The table below lists the calculated volume per atom, bulk modulus and minimum direct gap of 14 crystals that contain silicon. All values were obtained with GFN1-xTB in tblite 0.8.0.

| crystal | structure | volume per atom (Å³) | bulk modulus (GPa) | minimum direct gap (eV) |
|---|---|---|---|---|
| Si4GePbN8 | R3m | 9.993 | 191.71 | 2.06 |
| Si2PbN4 | Imma | 10.628 | 183.08 | 0.59 |
| TiSi3C4 | Amm2 | 11.317 | 183.03 | 1.05 |
| Si8GeSnC10 | Pm | 11.555 | 196.64 | 2.06 |
| Si4SnC5 | Imm2 | 11.608 | 194.59 | 1.87 |
| Si3SnC4 | P-43m | 11.698 | 191.42 | 2.10 |
| Si3PbC4 | Amm2 | 12.514 | 176.47 | 2.03 |
| Si2PbN4 | Pm | 12.724 | 122.93 | 0.84 |
| Si2PbN4 | P2_1/m | 13.731 | 104.01 | 1.03 |
| Si7Sn | Pm | 22.964 | 81.27 | 0.33 |
| SiGe | Pm | 23.093 | 76.70 | 0.16 |
| SiGe | Pmc2_1 | 23.100 | 77.65 | 0.44 |
| Si5Ge6Sn | C2 | 23.741 | 75.78 | 0.52 |
| Si4Ge5Sn | I-4m2 | 23.977 | 73.81 | 0.28 |

Among these crystals, Si8GeSnC10 has the highest bulk modulus at 196.64 GPa, while Si4Ge5Sn has the lowest at 73.81 GPa. In general, the volume per atom is smaller where the bulk modulus is higher, although the trend is not strict. The trend does not hold for Si4SnC5 and Si2PbN4 (Imma). Although the bulk modulus of Si4SnC5, 194.59 GPa, is higher than that of Si2PbN4 (Imma), 183.08 GPa, its volume per atom is larger, at 11.608 Å³ against 10.628 Å³. Of the entries, 5 crystals contain carbon, and their mean bulk modulus is 188.43 GPa, whereas the remaining crystals average 109.66 GPa.